### The density of states near the Fermi level and minimum optical phonon frequency of crystals of three elements

For 17 crystals of three elements, the following table gives the density of states near the Fermi level and minimum optical phonon frequency as calculated with PBE in CP2K. We did not calculate the mean atomic mass. It is simply worked out from the chemical formula.

```
crystal            mean atomic mass (u)  DOS within 0.2 eV of the Fermi level (states/eV per atom)  min. optical phonon at Γ (cm⁻¹)
TiGa2Ag (P4/mmm)                  73.80                                                       0.46                          -142.95
TaWGe2 (P4/mmm)                  127.51                                                       0.77                           -90.34
HfVSi2 (Pmmm)                     71.40                                                       0.71                           -78.05
ZrNbO4 (P-4m2)                    41.35                                                       0.65                           -53.37
Al3AgSn (Cm)                      61.51                                                       0.41                            17.29
PdPtSi (P-62m)                   109.86                                                       0.19                            49.77
YNi2Ge2 (I4/mmm)                  70.31                                                       0.68                            64.27
TaNbC2 (R-3m)                     74.47                                                       0.35                            97.93
LaPd2Si2 (I4/mmm)                 81.58                                                       0.50                           101.93
Sc3BBi (Pm-3m)                    70.93                                                       0.55                           106.60
Sc3InB (Pm-3m)                    52.10                                                       0.94                           113.49
WSnO4 (P4/mmm)                    61.09                                                       0.61                           117.97
SiGe2C (P-4m2)                    46.34                                                       0.05                           125.47
Al2RhIr (P4/mmm)                  87.27                                                       0.31                           129.22
AlGaNi2 (Heusler)                 53.52                                                       0.45                           148.89
Ni2OsSi (Heusler)                 83.93                                                       1.09                           161.18
VWN2 (Pmm2)                       65.70                                                       0.50                           211.09
```

Of all the crystals in the table, VWN2 has the highest minimum optical phonon frequency at 211.09 cm⁻¹, while TiGa2Ag has the lowest minimum optical phonon frequency at -142.95 cm⁻¹. In this table, the minimum optical phonon frequency and the mean atomic mass show no clear relation to each other. The phonon table uses negative numbers for imaginary frequencies. Any such value shows that this form of the structure is not stable.